### Calculated density, band gap and lattice parameter a of crystals of space group Fm-3m that contain oxygen

For 17 crystals of space group Fm-3m that contain oxygen, the table gives the density, band gap and lattice parameter a as we calculate them with LDA, using SIESTA. We add the mean atomic mass from the formula. It is not a result of the calculations.

```json
[
  {"crystal": "Ba2TaRuO6", "density (g/cm³)": 8.5, "band gap (eV)": 0.00, "mean atomic mass (u)": 65.27, "a (Å)": 7.9940},
  {"crystal": "Sr2TaAlO6", "density (g/cm³)": 7.0, "band gap (eV)": 3.57, "mean atomic mass (u)": 47.92, "a (Å)": 7.7066},
  {"crystal": "Ba2HfTiO6", "density (g/cm³)": 7.6, "band gap (eV)": 2.41, "mean atomic mass (u)": 59.70, "a (Å)": 8.0605},
  {"crystal": "Ba2LiBrO6", "density (g/cm³)": 6.1, "band gap (eV)": 0.23, "mean atomic mass (u)": 45.75, "a (Å)": 7.9391},
  {"crystal": "Ba2BiAsO6", "density (g/cm³)": 7.6, "band gap (eV)": 1.29, "mean atomic mass (u)": 65.46, "a (Å)": 8.2860},
  {"crystal": "Ba2ScNbO6", "density (g/cm³)": 6.3, "band gap (eV)": 2.65, "mean atomic mass (u)": 50.85, "a (Å)": 8.1361},
  {"crystal": "SrIrPb2O6", "density (g/cm³)": 9.0, "band gap (eV)": 0.00, "mean atomic mass (u)": 79.02, "a (Å)": 8.3453},
  {"crystal": "Sr2HfTiO6", "density (g/cm³)": 6.6, "band gap (eV)": 2.48, "mean atomic mass (u)": 49.76, "a (Å)": 7.9257},
  {"crystal": "KBa2BrO6", "density (g/cm³)": 5.7, "band gap (eV)": 1.39, "mean atomic mass (u)": 48.97, "a (Å)": 8.3055},
  {"crystal": "Sr2InPO6", "density (g/cm³)": 6.2, "band gap (eV)": 1.51, "mean atomic mass (u)": 41.70, "a (Å)": 7.6476},
  {"crystal": "Ba2ZnWO6", "density (g/cm³)": 8.0, "band gap (eV)": 2.95, "mean atomic mass (u)": 61.99, "a (Å)": 8.0253},
  {"crystal": "Ba2ScTaO6", "density (g/cm³)": 7.4, "band gap (eV)": 3.01, "mean atomic mass (u)": 59.66, "a (Å)": 8.1266},
  {"crystal": "SrNb2PbO6", "density (g/cm³)": 7.5, "band gap (eV)": 0.00, "mean atomic mass (u)": 57.66, "a (Å)": 8.0029},
  {"crystal": "Sr2ZrPdO6", "density (g/cm³)": 6.2, "band gap (eV)": 1.40, "mean atomic mass (u)": 46.89, "a (Å)": 7.9421},
  {"crystal": "Sr2VInO6", "density (g/cm³)": 5.9, "band gap (eV)": 1.71, "mean atomic mass (u)": 43.70, "a (Å)": 7.8870},
  {"crystal": "Ba2ZrTaO6", "density (g/cm³)": 7.8, "band gap (eV)": 0.00, "mean atomic mass (u)": 64.28, "a (Å)": 8.1942},
  {"crystal": "Ba2YNbO6", "density (g/cm³)": 6.3, "band gap (eV)": 2.96, "mean atomic mass (u)": 55.25, "a (Å)": 8.3441}
]
```

Sr2InPO6 gives the smallest lattice parameter a we find in this table, 7.6476 Å, while SrIrPb2O6 gives the largest lattice parameter a, 8.3453 Å. Crystals with a larger lattice parameter a mostly have a higher mean atomic mass as well. KBa2BrO6 and Ba2TaRuO6 go against this tendency: KBa2BrO6 has the larger lattice parameter a (8.3055 Å against 7.9940 Å), yet its mean atomic mass is lower, 48.97 u against 65.27 u. These calculations leave open whether every crystal here can be made. Some of them exist only on paper.